**Crystals that contain tellurium, minimum optical phonon frequency, band gap and mean nearest-neighbour distance from calculation**

For 9 crystals that contain tellurium, minimum optical phonon frequency, band gap and mean nearest-neighbour distance were computed at the PBE+D4 level using CP2K and are summarized in the table.

\begin{tabular}{lrrrr}
\hline
crystal & structure & min. optical phonon at Γ (cm⁻¹) & band gap (eV) & mean nearest-neighbour distance (Å) \\
\hline
Bi2Sb2Te3Se3 & Pm & 37 & 0.000 & 2.94 \\
CdHgTeS & Pmm2 & 24 & 0.000 & 2.64 \\
InTe & P-6m2 & 10 & 0.193 & 2.83 \\
HgZnTe2 & P-4m2 & -98 & 0.223 & 2.71 \\
In2TeC & R3m & 52 & 0.000 & 2.38 \\
As2Te2Se & R-3m & 58 & 0.283 & 2.81 \\
CdTe & wurtzite & 22 & 0.725 & 2.83 \\
CaCuTeO & Pmmm & -148 & 0.000 & 2.38 \\
GaInTeSe & R3m & 27 & 0.274 & 2.65 \\
\hline
\end{tabular}

Mean nearest-neighbour distance varies independently of minimum optical phonon frequency across the listed crystals, as far as the table shows. The 3 crystals that contain selenium have a mean minimum optical phonon frequency of 41 cm⁻¹, against -23 cm⁻¹ for the remainder. Phonon frequencies with a negative sign correspond to imaginary modes and mark the structure as unstable in its present form.